Runs with PBE in VASP 6.6.1 give the lattice parameter a and density of 10 crystals of space group P-43m that contain carbon shown below. The calculations do not produce the mean atomic mass. The formula determines it.

| crystal | mean atomic mass (u) | a (Å) | density (g/cm³) |
|---|---|---|---|
| WC4 | 46 | 3.547 | 8.6 |
| Zr4HfC3 | 72 | 5.085 | 7.3 |
| Zn4C | 55 | 4.211 | 6.1 |
| NbC4 | 28 | 3.598 | 5.0 |
| ZrC7 | 22 | 4.036 | 4.4 |
| Ti4C | 41 | 4.362 | 4.1 |
| ScSi3C4 | 22 | 4.545 | 3.1 |
| Si4C3 | 21 | 4.359 | 3.0 |
| Si3C4 | 19 | 4.414 | 2.6 |
| B4C3 | 11 | 3.856 | 2.3 |

Of all entries, Zr4HfC3 has the largest lattice parameter a, 5.085 Å, and WC4 the smallest, 3.547 Å. The table shows no consistent connection between lattice parameter a and density.